The following table contains calculated values of the band gap, density and mean nearest-neighbour distance for 9 crystals that contain selenium. The calculations were performed in VASP 6.6.1 with rev-vdW-DF2. It should be kept in mind that the mean atomic mass follows from the composition and was not calculated.

```
crystal      structure  band gap (eV)  density (g/cm³)  mean atomic mass (u)  mean nearest-neighbour distance (Å)
TaPt2MoSe8       P-6m2           0.00             8.46                   108                                 2.57
Sn2SeS3             Cm           0.89             4.79                    69                                 2.62
YGe2SbSe5         P3m1           0.68             5.49                    83                                 2.79
Pt2Se3S         P2_1/m           0.00             9.11                   110                                 2.49
Sn2TeSe           C2/m           0.16             6.28                   111                                 2.85
W2Sn3Se5S5        P3m1           0.00             6.32                    85                                 2.58
ScSb3Te2Se4         Cm           0.50             5.79                    98                                 2.83
V3MoTe2Se6          Pm           0.00             6.33                    81                                 2.53
H2SeO3              P1           4.18             3.26                    21                                 1.23
```

The data indicate that band gap and density tend to move in opposite directions. A larger band gap is mostly accompanied by a lower density.